## Computed distance to the site's neighbours, density of states near the Fermi level and change in volume per atom for a set of point defects in crystals that contain nitrogen

The table lists the distance to the site's neighbours, density of states near the Fermi level and change in volume per atom of 12 point defects in crystals that contain nitrogen, calculated with PBEsol in the unnamed plane-wave code.

```
crystal     crystal structure                      defect  mean distance to neighbours (Å)  DOS within 0.4 eV of the Fermi level (states/eV per atom)  change in volume (%)
ZrHfTi2N4                Pmmm  Mo-doped, cell of 32 atoms                            2.187                                                       0.39                -1.323
TiTa2Nb2N5               C2/m                        5% O                            2.325                                                       0.36                 0.376
Zr2CN                  P4/mmm   S-doped, cell of 32 atoms                            2.475                                                       0.26                 2.774
Nb2Cr2CN                 P4mm  Cl-doped, cell of 24 atoms                            2.353                                                       0.53                 3.977
Zr2Ti3N5                 R-3m                        5% O                            2.219                                                       0.38                 0.208
Sc5N4                    R-3m                       25% P                            2.517                                                       0.37                11.307
TaNbN                    P3m1   W-doped, cell of 27 atoms                            2.157                                                       0.42                -0.615
B7P2N5                    R3m                    16.7% Te                            2.206                                                       0.10                 1.936
Ti2N                   rutile                    12.5% Hf                            2.162                                                       0.50                 3.334
Ta2NbN3                    P3  Mo-doped, cell of 36 atoms                            2.013                                                       0.17                -0.296
Ta5NbN6                    Pm   V-doped, cell of 24 atoms                            1.952                                                       0.14                -1.181
ZrTi4N5                  R-3m                        5% B                            2.144                                                       0.37                 0.831
```

With 0.53 states/eV per atom, Cl-doped Nb2Cr2CN showed the highest density of states near the Fermi level of all entries. At the other end, the density of states near the Fermi level of B7P2N5 with 16.7% Te was 0.10 states/eV per atom. In this set of crystals, the density of states near the Fermi level varied without any apparent dependence on the distance to the site's neighbours.